# Table of gap between filled and empty levels and maximum atomic spin moment for a set of silver-doped crystals

For this screening we calculated the gap between filled and empty levels and maximum atomic spin moment of 9 silver-doped crystals using HSE06@PBE as implemented in GPAW, and the results are collected in the table. Before these calculations, all structures had been relaxed with PBE.

```
crystal  crystal structure                      defect  gap between filled and empty levels (eV)  max. spin moment of an atom (μB)
SiO2                 I-42d  Ag-doped, cell of 24 atoms                                     1.578                              0.83
CaF2              fluorite  Ag-doped, cell of 24 atoms                                     2.537                              0.57
CaCdF4                Pmmn  Ag-doped, cell of 24 atoms                                     2.351                              0.57
MgSbF5              P2_1/c  Ag-doped, cell of 28 atoms                                     1.508                              0.53
Si3SnO8               Immm  Ag-doped, cell of 48 atoms                                     1.359                              0.40
Zn2SiO4              I-42d  Ag-doped, cell of 28 atoms                                     1.448                              0.39
Si3GeO8               C2/m  Ag-doped, cell of 36 atoms                                     1.663                              0.37
MgZnO2               P-4m2  Ag-doped, cell of 32 atoms                                     1.043                              0.30
Si2GeO6                 C2  Ag-doped, cell of 36 atoms                                     0.811                              0.19
```

- The largest maximum atomic spin moment belongs to Ag-doped SiO2 and the smallest maximum atomic spin moment to Ag-doped Si2GeO6, with 0.83 μB and 0.19 μB respectively.
- There is a general tendency for a larger maximum atomic spin moment to come with a larger gap between filled and empty levels, with some exceptions.
- Not every crystal fits, though. Ag-doped Si3GeO8 has a gap between filled and empty levels of 1.663 eV against 1.508 eV for Ag-doped MgSbF5, but its maximum atomic spin moment, at 0.37 μB, is smaller than the 0.53 μB of Ag-doped MgSbF5.